Computed defect formation energy and density of states near the Fermi level of selected point defects in crystals that contain platinum

VASP calculations at the PBE level gave the defect formation energy and density of states near the Fermi level of 11 point defects in crystals that contain platinum shown in the table.

```
crystal,crystal structure,defect,defect formation energy (eV),DOS within 0.4 eV of the Fermi level (states/eV per atom)
CoPt3Si4,Pm,"Si interstitial, cell of 33 atoms",3.1,0.29
Be12Pt,I4/mmm,"C interstitial, cell of 53 atoms",3.1,0.17
Pt2Si3,P6_3/mmc,"Pt-on-Si antisite (4-fold site), cell of 30 atoms",1.6,0.30
Ni3PtSi4,Pmc2_1,"Ni vacancy (site 1 of 3), cell of 31 atoms",2.0,0.30
Al4CuPt,I422,"Al-on-Pt antisite, cell of 24 atoms",2.3,0.36
Pd2Pt2Si3Ge,Pm,"Si interstitial, cell of 33 atoms",2.9,0.29
InPt5Pb,P4/mmm,"In-on-Pt antisite (12-fold site), cell of 28 atoms",-0.2,0.41
CuPt,R-3m,"Cu-on-Pt antisite, cell of 32 atoms",-0.1,0.51
NiPt3,Cu3Au type,"Pt-on-Ni antisite, cell of 32 atoms",0.1,1.47
Pt3Ru5,Pmm2,"Ru vacancy (site 1 of 5), cell of 31 atoms",1.7,1.20
CuPt3,Cu3Au type,"Cu-on-Pt antisite, cell of 32 atoms",0.6,0.89
```

A higher defect formation energy usually goes together with a lower density of states near the Fermi level in this table. The trend is broken by the Ru vacancy in Pt3Ru5 and the In-on-Pt antisite in InPt5Pb. With 1.7 eV, the Ru vacancy in Pt3Ru5 has a higher defect formation energy than the In-on-Pt antisite in InPt5Pb with −0.2 eV, but the density of states near the Fermi level of the Ru vacancy in Pt3Ru5 (1.20 states/eV per atom) is higher than that of the In-on-Pt antisite in InPt5Pb (0.41 states/eV per atom). The mean defect formation energy is 2.4 eV for the 4 crystals that contain silicon and 1.1 eV for all other crystals in the table.

The defect energies refer to neutral defects, with atoms exchanged with the pure elements.